For 13 crystals that contain arsenic, the elastic constant C44, density of states near the Fermi level and band gap were calculated with PBEsol in GPAW and collected in the table below.

\begin{tabular}{lrrr}
\hline
crystal & C44 (GPa) & DOS within 0.2 eV of the Fermi level (states/eV per atom) & band gap (eV) \\
\hline
NiAs (NiAs type) & 63.6 & 0.57 & 0.00 \\
NbAs2 (I4/mmm) & 85.2 & 0.47 & 0.00 \\
RbZrFeAs2 (I-4m2) & 16.1 & 0.52 & 0.00 \\
Ag3As (Cu3Au type) & 37.0 & 0.30 & 0.00 \\
YAs (rock salt) & 38.6 & 0.12 & 0.00 \\
In2AsP (P-4m2) & 39.0 & 0.40 & 0.00 \\
TiAs (rock salt) & 41.0 & 0.74 & 0.00 \\
ZrAs (rock salt) & 36.6 & 0.49 & 0.00 \\
MoAs (I4\_1md) & 83.4 & 0.71 & 0.00 \\
NaTiAs (P4/nmm) & 19.9 & 0.88 & 0.00 \\
AlAs (NiAs type) & 35.3 & 0.21 & 0.00 \\
WAs (I4\_1md) & 81.1 & 0.63 & 0.00 \\
TaAs (WC type) & 195.4 & 0.14 & 0.00 \\
\hline
\end{tabular}

The elastic constant C44 ranged from 16.1 GPa for RbZrFeAs2 to 195.4 GPa for TaAs. Across these crystals, the elastic constant C44 and the density of states near the Fermi level varied without any clear relation to each other.